The table below lists 13 point defects in crystals that contain selenium with their maximum gap near the Fermi level and defect formation energy, all of them calculated with r2SCAN+D3(BJ) in VASP 6.6.1.

| crystal | crystal structure | defect | max. gap near the Fermi level (eV) | defect formation energy (eV) |
|---|---|---|---|---|
| Mo4Se3S5 | Cm | Se-on-Mo antisite (site 1 of 4), cell of 24 atoms | 0.45 | 6.22 |
| Sn4SeS7 | Cm | Sn vacancy (site 1 of 4), cell of 23 atoms | 0.97 | 3.75 |
| Mo2Se3S | P-6m2 | Se vacancy (site 2 of 3), cell of 35 atoms | 0.27 | 3.02 |
| In6Se5S | Cm | In vacancy (site 2 of 6), cell of 35 atoms | 1.19 | 2.86 |
| PtSnSe2S2 | P2/m | Pt-on-Se antisite, cell of 24 atoms | 1.01 | 1.56 |
| Ga2In2TeSe3 | R3m | Ga interstitial, cell of 33 atoms | 0.57 | 1.49 |
| Sb6Te4Se4S | Cm | Sb vacancy (site 1 of 4), cell of 29 atoms | 0.31 | 1.41 |
| PtSn3Se8 | P2/m | Pt interstitial, cell of 25 atoms | 0.22 | 1.08 |
| Mo4Se5S3 | Cm | Se-on-S antisite (site 1 of 3), cell of 24 atoms | 0.94 | 0.46 |
| Zr2Se3S | Cm | Se-on-S antisite, cell of 36 atoms | 0.68 | 0.43 |
| Ti2Sn3Se4S6 | P3m1 | Se-on-S antisite (site 4 of 6), cell of 45 atoms | 0.35 | 0.28 |
| GaInSe2 | P3m1 | Ga-on-In antisite (site 3 of 3), cell of 36 atoms | 0.96 | -0.12 |
| Al3Ga5Se4S4 | P3m1 | Al-on-Ga antisite (site 2 of 5), cell of 48 atoms | 1.18 | -0.33 |

Sorting by maximum gap near the Fermi level leaves the defect formation energies scattered, so for this set there is no clear link between them. The mean defect formation energy is 3.23 eV for the 3 crystals that contain molybdenum and 1.24 eV for all the rest. Of all the crystals here, the defect formation energy is highest for the Se-on-Mo antisite in Mo4Se3S5 (6.22 eV) and lowest for the Al-on-Ga antisite in Al3Ga5Se4S4 (-0.33 eV). Here the defects carry no charge, and their energies assume atoms are exchanged with the pure elements.